**Crystals of space group P4/nmm: lattice parameter a and Young's modulus**

Listed below are 7 crystals of space group P4/nmm with their lattice parameter a and Young's modulus, as obtained from rVV10 calculations in the unnamed code.

```
crystal	a (Å)	Young's modulus (GPa)
SrCdPF	4.25	72
CdPbPF	4.25	39
CaCdPF	4.14	64
SnO	3.89	56
GeSnO2	3.78	52
CuGeO2	3.78	48
TiNbSe	3.39	99
```

In this set, the lattice parameter a shows no clear dependence on the Young's modulus. Averaged over the 3 crystals that contain oxygen, the Young's modulus is 52 GPa. Over the others it is 68 GPa.